This table holds minimum direct gap, volume per atom and density of 9 crystals that contain thallium, all worked out by calculation in VASP 6.6.1 with PBEsol.

```
crystal              minimum direct gap (eV)  volume per atom (Å³)  density (g/cm³)
Rb2TlBiCl6 (Fm-3m)                      1.73                  35.8              3.7
Cs2Tl2Br3Cl3 (Fmm2)                     1.09                  36.0              4.7
TlCu2Br3 (Cmcm)                         1.79                  25.9              6.1
YTlSe2 (R-3m)                           1.74                  27.8              6.7
CaAlTlN2 (Cm)                           1.48                  14.4              6.9
MgZnTl2H6 (Fm-3m)                       0.77                  11.9              7.0
ZnTl2GeSe4 (I-42m)                      0.22                  25.2              7.1
Tl6SiGeF14 (Cmmm)                       3.44                  16.6              7.2
YTlO3 (R32)                             1.35                  14.5              7.8
```

As a rule, though with exceptions, a crystal with a higher density here has a smaller volume per atom. One exception: ZnTl2GeSe4 has a higher density than CaAlTlN2, 7.1 g/cm³ against 6.9 g/cm³, but a larger volume per atom, 25.2 Å³ against 14.4 Å³.

A further exception is Tl6SiGeF14 against MgZnTl2H6. Its density is higher, 7.2 g/cm³ to 7.0 g/cm³, but its volume per atom, 16.6 Å³, is larger than the 11.9 Å³ of MgZnTl2H6. To get the density, divide the mean atomic mass by the volume per atom. If these are in u and Å³, a factor of 1.6605 converts the result to g/cm³. MgZnTl2H6 (7.0 g/cm³) and ZnTl2GeSe4 (7.1 g/cm³) are close in density, yet their volume per atom values, 11.9 Å³ and 25.2 Å³, differ clearly. YTlO3 has the highest density in the table, at 7.8 g/cm³, and Rb2TlBiCl6 the lowest, at 3.7 g/cm³. Some of these crystals exist only on paper. Calculations of this sort do not show whether they can all be made.